The table below lists the density of states near the Fermi level and maximum atomic spin moment of 12 crystals of four elements, all of which were calculated with r2SCAN in VASP 6.6.1. Structural relaxation had already been carried out with PBEsol before these values were calculated.

```
crystal	DOS within 0.2 eV of the Fermi level (states/eV per atom)	max. spin moment of an atom (μB)
CoRu3Si3Ge (Pm)	0.51	0.82
LaRu2BiO6 (P4/mmm)	0.55	0.87
VPb2BiO6 (P4/mmm)	0.08	1.02
TaAlCoRu (Pmmm)	0.38	1.17
SrRu2PbO6 (I-42m)	0.29	1.39
Ba2RuSnO6 (Fm-3m)	0.46	1.48
Cr2WMoN4 (Pmm2)	0.43	2.25
Hf4CrCN4 (R3m)	0.23	2.38
Fe2CoNi2Pt3 (Cmmm)	0.40	3.29
CaHfFe2O6 (R32)	0.37	3.66
NbFeSn2O6 (P4/mmm)	0.11	4.03
GdMn2AlAs (I4mm)	0.63	6.75
```

Among these crystals, GdMn2AlAs has the highest density of states near the Fermi level, at 0.63 states/eV per atom, while VPb2BiO6 has the lowest, at 0.08 states/eV per atom. Knowing the density of states near the Fermi level of a crystal in this table tells us little about its maximum atomic spin moment.